Films that contain nickel: work function and mean nearest-neighbour distance

This table gives calculated work function and mean nearest-neighbour distance of 10 films that contain nickel. The calculations were done with r2SCAN in VASP.

```
crystal,crystal structure,film,work function (eV),mean nearest-neighbour distance (Å)
La2InNi2(100),P4/mbm,11.3 Å,2.576,2.692
Sc2InNi2(100),P4/mbm,10.6 Å,3.269,2.593
ZrNi(010),Cmcm,9.9 Å,3.690,2.623
LaNi2Ge2(100),I4/mmm,8.3 Å,3.963,2.453
NiRuSi2(100),P2_1,9.1 Å,4.466,2.333
CoNiB2(001),P2_1/m,16.0 Å,4.586,1.923
Ni2B(101),I4/mcm,4.8 Å,4.974,2.032
CoNiSi4(11-20),R-3m,7.5 Å,5.069,2.298
NiAs(10-10),NiAs type,6.2 Å,5.078,2.353
NiS(11-20),NiAs type,8.5 Å,5.128,2.241
```

In general, the mean nearest-neighbour distance decreases as the work function increases, though not in every case. NiAs(10-10) and CoNiB2(001) go against this. NiAs(10-10) has the larger work function (5.078 eV against 4.586 eV), yet its mean nearest-neighbour distance, 2.353 Å, is larger than that of CoNiB2(001), 1.923 Å. The largest mean nearest-neighbour distance belongs to La2InNi2(100) with 2.692 Å, the smallest mean nearest-neighbour distance to CoNiB2(001) with 1.923 Å.